GPAW was used with GLLB-SC to calculate the band gap and effective hole mass of 14 crystals of three elements. The table gives the results. Relaxation of the structures was done first, with LDA. The mean atomic mass was worked out from the formula. The calculations did not produce it.

| crystal | structure | band gap (eV) | mean atomic mass (u) | hole mass (mₑ) |
|---|---|---|---|---|
| HfPtGe | half-Heusler | 1.481 | 149 | 0.3 |
| BaCa2Sb2 | P-3m1 | 2.336 | 92 | 0.6 |
| GaIn2P3 | Cm | 1.740 | 65 | 0.2 |
| MgZnSe2 | R3m | 3.097 | 62 | 0.4 |
| Ga2AsP | Pm | 2.050 | 61 | 0.2 |
| CdZnS2 | P-4m2 | 2.923 | 60 | 0.4 |
| TaSbO5 | Pm | 3.637 | 55 | 2.3 |
| Zn4SeS3 | P3m1 | 3.106 | 55 | 0.4 |
| TiPbO4 | Cmmm | 2.615 | 53 | 1.8 |
| Ge2SiN4 | P2_1/m | 4.926 | 33 | 1.7 |
| LiBeAs | P4/nmm | 1.918 | 30 | 0.3 |
| ScAl5N6 | R3 | 6.406 | 22 | 0.9 |
| TiSi5N8 | I-4 | 4.489 | 21 | 1.5 |
| Si2CO6 | C2 | 10.328 | 18 | 3.2 |

Averaged over the 3 crystals that contain oxygen, the effective hole mass is 2.4 mₑ. Averaged over the others, it is 0.6 mₑ. The band gap tends to follow the effective hole mass. It is mostly larger where the effective hole mass is larger. TaSbO5 is an exception. Its effective hole mass is larger than that of ScAl5N6, 2.3 mₑ against 0.9 mₑ. Yet its band gap is smaller, 3.637 eV against 6.406 eV.